This table holds calculated volume per atom, minimum optical phonon frequency, elastic constant C13 and elastic constant C11 for 11 crystals that contain molybdenum. The calculations were done in UPET 0.3.1 at the PET-OMat-S level.

```json
[
  {"crystal": "VCrMo4N6", "structure": "P3m1", "volume per atom (Å³)": 9.57, "min. optical phonon at Γ (cm⁻¹)": 97.7, "C13 (GPa)": 222.58, "C11 (GPa)": 493.8},
  {"crystal": "ZrTiMoN3", "structure": "P3m1", "volume per atom (Å³)": 10.58, "min. optical phonon at Γ (cm⁻¹)": 123.4, "C13 (GPa)": 247.24, "C11 (GPa)": 368.4},
  {"crystal": "Hf2TiMoN4", "structure": "I4/mmm", "volume per atom (Å³)": 10.84, "min. optical phonon at Γ (cm⁻¹)": -178.9, "C13 (GPa)": 132.72, "C11 (GPa)": 528.6},
  {"crystal": "HfWMo2N2", "structure": "P4mm", "volume per atom (Å³)": 12.63, "min. optical phonon at Γ (cm⁻¹)": 103.0, "C13 (GPa)": 171.47, "C11 (GPa)": 428.3},
  {"crystal": "CoMoGe", "structure": "P-62m", "volume per atom (Å³)": 13.53, "min. optical phonon at Γ (cm⁻¹)": 96.1, "C13 (GPa)": 166.27, "C11 (GPa)": 310.5},
  {"crystal": "NbCo2Mo", "structure": "P4mm", "volume per atom (Å³)": 13.87, "min. optical phonon at Γ (cm⁻¹)": 143.8, "C13 (GPa)": 155.33, "C11 (GPa)": 231.0},
  {"crystal": "VAlMo", "structure": "I4mm", "volume per atom (Å³)": 14.95, "min. optical phonon at Γ (cm⁻¹)": 191.5, "C13 (GPa)": 122.31, "C11 (GPa)": 248.7},
  {"crystal": "AlIrMo2", "structure": "P4/mmm", "volume per atom (Å³)": 15.13, "min. optical phonon at Γ (cm⁻¹)": 118.8, "C13 (GPa)": 185.93, "C11 (GPa)": 441.4},
  {"crystal": "Ti2CuMo", "structure": "P4/mmm", "volume per atom (Å³)": 15.27, "min. optical phonon at Γ (cm⁻¹)": 124.8, "C13 (GPa)": 92.61, "C11 (GPa)": 209.3},
  {"crystal": "NiMoGe4", "structure": "R-3m", "volume per atom (Å³)": 16.79, "min. optical phonon at Γ (cm⁻¹)": 85.0, "C13 (GPa)": 88.76, "C11 (GPa)": 139.4},
  {"crystal": "Hf6Ga2Mo", "structure": "P-62m", "volume per atom (Å³)": 20.25, "min. optical phonon at Γ (cm⁻¹)": 53.7, "C13 (GPa)": 107.22, "C11 (GPa)": 149.0}
]
```

If one sorts the crystals by elastic constant C11, the volume per atom mostly moves the other way: a higher elastic constant C11 tends to come with a smaller volume per atom. The tendency does not hold for AlIrMo2 and CoMoGe. With 441.4 GPa against 310.5 GPa, AlIrMo2 has the higher elastic constant C11, but with 15.13 Å³ against 13.53 Å³, its volume per atom is larger. The largest volume per atom in the table belongs to Hf6Ga2Mo, at 20.25 Å³. The smallest belongs to VCrMo4N6, at 9.57 Å³.

By convention, imaginary phonon frequencies are listed in the table as negative numbers. Any such entry indicates that the structure, as built here, is not stable.